### Calculated electron affinity, band gap and ionisation energy of films that contain magnesium

Below are 6 films that contain magnesium with their electron affinity, band gap and ionisation energy. We computed them with r2SCAN+D3(BJ), using VASP 6.6.1. The structures were relaxed beforehand with r2SCAN.

```
crystal,crystal structure,film,electron affinity (eV),band gap (eV),ionisation energy (eV)
Mg2Si(110),antifluorite,9.0 Å,3.22,0.75,3.98
MgGeN2(11-20),R3m,6.4 Å,3.90,1.34,5.23
Mg3HgSe2S2(11-20),P3m1,10.4 Å,3.95,2.15,6.09
MgHgSe2(11-20),R3m,4.3 Å,3.81,2.32,6.13
MgS(10-10),P6_3mc,6.9 Å,3.54,3.37,6.92
MgF2(001),rutile,7.5 Å,1.27,6.90,8.16
```

Across the table, the ionisation energy ranges from 3.98 eV for Mg2Si(110) to 8.16 eV for MgF2(001). No crystal changes place when the table is sorted by ionisation energy instead of band gap.